## Data for crystals that contain ruthenium: maximum zone-centre phonon frequency without LO shift, shear modulus, bulk modulus and minimum optical phonon frequency

The table below lists the maximum zone-centre phonon frequency without LO shift, shear modulus, bulk modulus and minimum optical phonon frequency of 6 crystals that contain ruthenium, as I calculated them with MACE-MPA-0 in MACE.

```
crystal    structure  max. phonon at Γ, no LO shift (cm⁻¹)  shear modulus (GPa)  bulk modulus (GPa)  min. optical phonon at Γ (cm⁻¹)
Ga3Ru5          Cmmm                                 213.9                 77.5                 241                           -34.35
CuAgIrRu        P3m1                                 196.1                 64.0                 169                            49.41
Sr2RuSnO6       C2/m                                 668.2                 46.7                 141                            79.16
Mn2Ru3          Immm                                 186.8                120.6                 201                            98.27
Co3IrRu         I4mm                                 214.4                125.6                 242                           105.60
IrRuO4       P-42_1m                                 625.7                 82.5                 247                           144.67
```

The bulk modulus of IrRuO4, 247 GPa, is the highest in the table, and that of Sr2RuSnO6, 141 GPa, is the lowest. Crystals with a higher shear modulus mostly have a higher bulk modulus as well. The tendency does not hold for Mn2Ru3 and Ga3Ru5. The shear modulus of Mn2Ru3 is higher (120.6 GPa against 77.5 GPa), but its bulk modulus (201 GPa) is lower than that of Ga3Ru5 (241 GPa). Negative entries in the frequency column are imaginary frequencies written with a minus sign. They show that the structure as listed is not stable.